Calculations with PBE, performed in VASP 6.6.1, provide the volume per atom and density of the 17 crystals of the CsCl type shown below. As a quantity determined by the formula, the mean atomic mass is not among the calculated results. With PBE, calculated volumes tend to be slightly too large, which makes densities slightly too low.

| crystal | mean atomic mass (u) | volume per atom (Å³) | density (g/cm³) |
|---|---|---|---|
| TaSi | 104.52 | 15.68 | 11.1 |
| WBi | 196.41 | 20.37 | 16.0 |
| NaFe | 39.42 | 19.92 | 3.3 |
| LaHg | 169.75 | 29.99 | 9.4 |
| CaHg | 120.33 | 27.49 | 7.3 |
| CO | 14.00 | 7.75 | 3.0 |
| OsI | 158.56 | 19.64 | 13.4 |
| GaIr | 130.97 | 14.34 | 15.2 |
| TaAs | 127.94 | 16.68 | 12.7 |
| CrF | 35.50 | 13.71 | 4.3 |
| RbRe | 135.84 | 26.14 | 8.6 |
| CaF | 29.54 | 19.19 | 2.6 |
| SrHg | 144.11 | 32.50 | 7.4 |
| BaHg | 168.96 | 37.61 | 7.5 |
| PtC | 103.55 | 11.06 | 15.5 |
| GdB | 84.03 | 17.08 | 8.2 |
| SrB | 49.22 | 21.70 | 3.8 |

Values of the density extend from 16.0 g/cm³ in the case of WBi to 2.6 g/cm³ in the case of CaF. Across the table, the mean atomic mass is usually higher where the density is higher. Against this tendency, the mean atomic mass of PtC is lower than that of BaHg, 103.55 u as opposed to 168.96 u, even though PtC has the higher density of the two (15.5 g/cm³ as opposed to 7.5 g/cm³). Between the two, BaHg has the heavier atoms yet the lower density. The reason is the space they fill: 37.61 Å³ per atom for BaHg and 11.06 Å³ for PtC. TaSi likewise departs from the trend. Its density (11.1 g/cm³) is higher than that of SrHg (7.4 g/cm³), while its mean atomic mass, at 104.52 u, is lower than the 144.11 u of SrHg. Volume per atom explains why SrHg is less dense than TaSi even with heavier atoms. The values are 32.50 Å³ for SrHg and 15.68 Å³ for TaSi. For the series CaHg 7.3 g/cm³, SrHg 7.4 g/cm³, BaHg 7.5 g/cm³, whose members differ only in one element taken from successive periods of the same group, the density increases at every step.